### Computed band gap and mean nearest-neighbour distance of crystals of four elements

Below you will find band gap and mean nearest-neighbour distance of 15 crystals of four elements. The numbers come from r2SCAN calculations run in the unnamed code. Mean atomic mass is listed for reference only. It comes from the formula, not from the calculations.

| crystal | mean atomic mass (u) | band gap (eV) | mean nearest-neighbour distance (Å) |
|---|---|---|---|
| PdPt3Te3Se5 (R3) | 122 | 0.00 | 2.6111 |
| GaIn2BSb4 (Pm) | 100 | 0.00 | 2.5309 |
| ZnCu2PbSe4 (I-4) | 89 | 0.00 | 2.4520 |
| MgCd2Se2S (I-4m2) | 73 | 1.85 | 2.5645 |
| Ba2CaPb3O9 (P-3m1) | 72 | 0.00 | 2.2898 |
| Mg2Zn2CdSe5 (I-4m2) | 69 | 1.99 | 2.5182 |
| Al2Ga2SbAs3 (Amm2) | 67 | 0.50 | 2.4834 |
| Ta3Nb4VN8 (Cm) | 67 | 0.00 | 2.1865 |
| TiTa2Nb2N5 (I4/mmm) | 67 | 0.00 | 2.1442 |
| Ni3Cu3Se5S (P3m1) | 66 | 0.00 | 2.3162 |
| InAgSnO4 (Pmc2_1) | 58 | 0.43 | 2.0926 |
| Y3AlInN5 (Imm2) | 48 | 1.35 | 2.2860 |
| Mg2ZnHgO4 (Amm2) | 47 | 1.04 | 1.9896 |
| HfSiGe2O8 (Pm) | 40 | 2.52 | 1.8646 |
| AlB3AsN3 (P3m1) | 22 | 0.00 | 1.7123 |

The mean nearest-neighbour distance is largest for PdPt3Te3Se5, at 2.6111 Å, and smallest for AlB3AsN3, at 1.7123 Å. Sorting by mean nearest-neighbour distance mostly sorts by mean atomic mass as well: crystals with a larger mean nearest-neighbour distance generally show a higher mean atomic mass.

Al2Ga2SbAs3 and Ba2CaPb3O9 are a case where it does not hold. Al2Ga2SbAs3 has 2.4834 Å for mean nearest-neighbour distance and Ba2CaPb3O9 has 2.2898 Å, yet the mean atomic mass of Al2Ga2SbAs3 is lower, at 67 u against 72 u. Likewise, Mg2Zn2CdSe5 has a larger mean nearest-neighbour distance than ZnCu2PbSe4 (2.5182 Å against 2.4520 Å), but a mean atomic mass that is lower (69 u against 89 u).